Calculated density and minimum direct gap for crystals of space group R3

This table contains calculated values of the density and minimum direct gap for 14 crystals of space group R3. The calculations were made with LDA in VASP 6.6.1.

```
crystal     density (g/cm³)  minimum direct gap (eV)
Ag2SiTeO6              6.57                    0.460
Fe3RuC4                7.66                    0.466
Li7TaSe6               4.46                    0.698
Si5Ge2SnC4             4.43                    0.713
Si11Sn                 2.85                    0.783
LuAlGa2S6              4.76                    1.175
ZnCdSn2O6              7.17                    1.419
Sc2TiGeO6              4.47                    1.681
LiNb2AgO6              5.84                    1.845
LuGaIn2O6              8.09                    2.492
Al3Ga3WO12             6.23                    3.149
MgSnBi2O6              8.50                    3.210
LaSc2AlO6              5.05                    4.281
ScAl3O6                4.08                    5.269
```

The largest minimum direct gap in the table is found for ScAl3O6 (5.269 eV), the smallest for Ag2SiTeO6 (0.460 eV). The minimum direct gap and the density do not appear to be related in any clear way here.